Results for crystals that contain iridium: mean nearest-neighbour distance and density of states near the Fermi level

For this sheet I ran SCAN calculations in GPAW on 6 crystals that contain iridium. The table gives the resulting mean nearest-neighbour distance and density of states near the Fermi level. The mean atomic mass is not a result of my calculations. It follows directly from the formula.

| crystal | structure | mean nearest-neighbour distance (Å) | mean atomic mass (u) | DOS within 0.2 eV of the Fermi level (states/eV per atom) |
|---|---|---|---|---|
| InIr | CsCl type | 2.77 | 154 | 0.6 |
| HfIr3 | Cu3Au type | 2.76 | 189 | 0.6 |
| TiAlAgIr | F-43m | 2.69 | 94 | 0.8 |
| IrRu | P-3m1 | 2.62 | 147 | 0.8 |
| Al2Ir | antifluorite | 2.52 | 82 | 0.4 |
| Pd2PtIrGe4 | Pm | 2.45 | 111 | 0.3 |

The mean nearest-neighbour distance is largest for InIr, with 2.77 Å, and smallest for Pd2PtIrGe4, with 2.45 Å. Crystals with a larger mean nearest-neighbour distance mostly have a higher mean atomic mass as well. The tendency does not hold for InIr and HfIr3: although the mean nearest-neighbour distance of InIr (2.77 Å) is larger than that of HfIr3 (2.76 Å), the mean atomic mass of InIr (154 u) is lower than that of HfIr3 (189 u).